### Defect formation energy and maximum shift of a host atom across tin interstitials

Below are defect formation energy and maximum shift of a host atom of 9 tin interstitials. The values come from PET-OMat-S calculations run in UPET.

```
crystal     crystal structure                             defect  defect formation energy (eV)  max. shift of a host atom (Å)
Si3Ge4Sn                I-42m  Sn interstitial, cell of 33 atoms                          3.37                          2.399
ZnCdGeSnO6                 R3  Sn interstitial, cell of 41 atoms                          2.82                          2.924
Si3Sn                   P-4m2  Sn interstitial, cell of 33 atoms                          2.60                          2.519
GeSn2C                  P-4m2  Sn interstitial, cell of 33 atoms                          2.05                          1.697
GeSn                   P2_1/m  Sn interstitial, cell of 25 atoms                          1.95                          1.799
Cd2SnSe3                P-3m1  Sn interstitial, cell of 25 atoms                          1.93                          2.387
SnSeS                    Imma  Sn interstitial, cell of 25 atoms                          0.21                          0.112
Sn4Se3S5                   Cm  Sn interstitial, cell of 25 atoms                         -0.02                          0.300
TiSn3S8                  R-3m  Sn interstitial, cell of 25 atoms                         -0.60                          0.275
```

As a rule, the maximum shift of a host atom is larger in crystals whose defect formation energy is higher. The Sn interstitial in GeSn2C and the Sn interstitial in Cd2SnSe3 go against this tendency. The Sn interstitial in GeSn2C has the higher defect formation energy (2.05 eV against 1.93 eV), yet its maximum shift of a host atom is smaller: 1.697 Å against 2.387 Å. Defects here carry no charge. Energies are given for atoms exchanged with the pure elements.